# Crystals that contain yttrium: Poisson's ratio, Debye temperature and volume per atom

We list below the Poisson's ratio, Debye temperature and volume per atom of 10 crystals that contain yttrium. None of these numbers is measured: all come from PET-OMat-S calculations run in UPET.

<table>
<tr><th>crystal</th><th>Poisson's ratio</th><th>elastic Debye temperature (K)</th><th>volume per atom (Å³)</th></tr>
<tr><td>Y3Sc2Al2N7 (R3m)</td><td>0.26</td><td>648.8</td><td>12.0</td></tr>
<tr><td>Y3Sc2AlN6 (P2/m)</td><td>0.24</td><td>647.2</td><td>12.7</td></tr>
<tr><td>Y2Sc3N5 (R-3m)</td><td>0.20</td><td>718.7</td><td>12.8</td></tr>
<tr><td>Y4Sc3GaN8 (P2/m)</td><td>0.24</td><td>610.0</td><td>13.0</td></tr>
<tr><td>YInN2 (Cm)</td><td>0.27</td><td>476.6</td><td>13.9</td></tr>
<tr><td>YTa3Mn3Ge6 (P6mm)</td><td>0.24</td><td>375.8</td><td>16.8</td></tr>
<tr><td>YMgPt (P-62m)</td><td>0.34</td><td>228.2</td><td>21.4</td></tr>
<tr><td>YAlAs2 (P4/mmm)</td><td>0.30</td><td>320.2</td><td>22.6</td></tr>
<tr><td>Y2Pt2SiTe (R3m)</td><td>0.34</td><td>224.7</td><td>23.2</td></tr>
<tr><td>YSb (rock salt)</td><td>0.27</td><td>247.1</td><td>29.9</td></tr>
</table>

If we compare two crystals, the one with the higher Poisson's ratio will in most cases have the lower Debye temperature. Y3Sc2Al2N7 and Y4Sc3GaN8 go against this. Although Y3Sc2Al2N7 has the higher Poisson's ratio of the two (0.26 and 0.24), its Debye temperature of 648.8 K is higher than the 610.0 K of Y4Sc3GaN8. The mean Poisson's ratio is 0.23 for the 4 crystals that contain scandium and 0.29 for all the others.